### Volume per atom, transverse speed of sound, shear modulus and longitudinal speed of sound of crystals that contain molybdenum

This table covers 10 crystals that contain molybdenum. It gives their volume per atom, transverse speed of sound, shear modulus and longitudinal speed of sound, calculated with PET-MAD-S 1.6. The program was UPET.

```
crystal    structure  volume per atom (Å³)  transverse speed of sound (km/s)  shear modulus (GPa)  longitudinal speed of sound (km/s)
Ta2W2Mo         Fmm2                 16.67                              2.25                   83                                 4.2
RhIrMo6         Pm-3                 15.26                              2.60                   80                                 5.1
WMoC          Pca2_1                 12.43                              2.96                  114                                 5.9
W6Mo            C2/m                 15.91                              2.60                  121                                 4.7
HfNbW2Mo2       Imm2                 17.56                              2.45                   78                                 4.8
TaMo5N6         C2/m                 10.14                              3.94                  158                                 7.0
NbMoN2          Imm2                 10.44                              4.13                  147                                 7.0
HfMoSi          P3m1                 17.73                              2.41                   55                                 4.8
ZrMo3N4        P-6m2                 10.59                              4.37                  163                                 7.7
PtMoS4          Imma                 19.53                              2.11                   26                                 3.9
```

The largest volume per atom belongs to PtMoS4, at 19.53 Å³. The smallest volume per atom belongs to TaMo5N6, at 10.14 Å³. The volume per atom and the transverse speed of sound tend to move in opposite directions. A larger volume per atom usually comes with a lower transverse speed of sound. Not every pair fits. For ZrMo3N4 the volume per atom is 10.59 Å³ and the transverse speed of sound is 4.37 km/s. For TaMo5N6 they are 10.14 Å³ and 3.94 km/s. The transverse speed of sound of ZrMo3N4 is higher, although its volume per atom is larger. For the 3 crystals that contain nitrogen, the volume per atom averages 10.39 Å³. The remaining crystals average 16.44 Å³.